The table below gives effective electron mass, effective hole mass and minimum direct gap for 9 crystals that contain zirconium. All values were obtained from PBE calculations carried out in CP2K. Relaxation of the crystal structures had been carried out earlier, with PBE+D3(BJ).

\begin{tabular}{lrrrr}
\hline
crystal & structure & electron mass (mₑ) & hole mass (mₑ) & minimum direct gap (eV) \\
\hline
ZrSb2H2O6 & P-3m1 & 0.614 & 2.2 & 3.218 \\
ZrHf3Se4S4 & Pm & 0.451 & 0.7 & 0.670 \\
ZrHf2S6 & R-3 & 0.573 & 0.7 & 1.492 \\
ZrHf2S6 & P-3m1 & 0.590 & 0.7 & 1.484 \\
ZrPbI2O2 & P4mm & 0.843 & 0.6 & 2.055 \\
ZrGePb2O6 & Pmm2 & 0.746 & 0.5 & 1.966 \\
Zr4Se3S5 & Pm & 0.568 & 0.4 & 0.466 \\
ZrHf3SeS7 & Cm & 0.496 & 0.3 & 0.709 \\
ZrHf3Se4S4 & P3m1 & 0.502 & 0.3 & 0.668 \\
\hline
\end{tabular}

Of all entries, ZrSb2H2O6 shows the largest minimum direct gap and Zr4Se3S5 the smallest, at 3.218 eV and 0.466 eV respectively. A larger minimum direct gap is mostly accompanied by a larger effective electron mass in this set, though not in every case. An example that departs from the trend is ZrHf3Se4S4 (Pm). Its minimum direct gap of 0.670 eV lies above the 0.466 eV of Zr4Se3S5, yet its effective electron mass is smaller: 0.451 mₑ against 0.568 mₑ. Taking only the 6 crystals that contain sulfur, the mean minimum direct gap comes to 0.915 eV. Over all other entries it is 2.413 eV.